Using UPET 0.3.1 with PET-OMat-S, we calculated the maximum shift of a host atom, outward shift of the neighbours and defect formation energy of 9 point defects in crystals that contain oxygen. The table summarizes the values.

```
crystal    crystal structure                               defect  max. shift of a host atom (Å)  mean outward shift of neighbours (Å)  defect formation energy (eV)
Mg4ZnCdO6              P-3m1  Zn-on-Cd antisite, cell of 48 atoms                           0.10                                -0.098                         -0.57
SiO2                P4_2/mnm          O vacancy, cell of 23 atoms                           0.09                                -0.062                          2.45
Li2TaNbO6               Amm2  Nb-on-Li antisite, cell of 30 atoms                           0.19                                -0.023                          3.52
Mg3ZnO4                Pm-3m  Zn-on-Mg antisite, cell of 32 atoms                           0.03                                 0.026                          2.82
Ba2ZrHfO6              Fm-3m         Hf vacancy, cell of 39 atoms                           0.12                                 0.102                         16.09
MgGaInO4                 R3m  In-on-Ga antisite, cell of 28 atoms                           0.14                                 0.127                          1.27
AlInO3                   R3c         In vacancy, cell of 39 atoms                           0.22                                 0.140                          7.57
AlGa3O6                   R3         Al vacancy, cell of 39 atoms                           0.25                                 0.213                         11.66
In2CdO4               spinel         In vacancy, cell of 27 atoms                           0.29                                 0.250                          8.23
```

Of the crystals in the table, the In vacancy in In2CdO4 has the largest maximum shift of a host atom, at 0.29 Å, and the Zn-on-Mg antisite in Mg3ZnO4 has the smallest, at 0.03 Å. In most cases, a larger outward shift of the neighbours goes together with a larger maximum shift of a host atom. One exception: the Zn-on-Mg antisite in Mg3ZnO4 has a larger outward shift of the neighbours than the Zn-on-Cd antisite in Mg4ZnCdO6 (0.026 Å against -0.098 Å), while the maximum shift of a host atom of the Zn-on-Mg antisite in Mg3ZnO4 is smaller (0.03 Å against 0.10 Å). Splitting the table by whether the crystals contain magnesium gives 3 crystals with a mean maximum shift of a host atom of 0.09 Å, and a mean of 0.19 Å for the rest.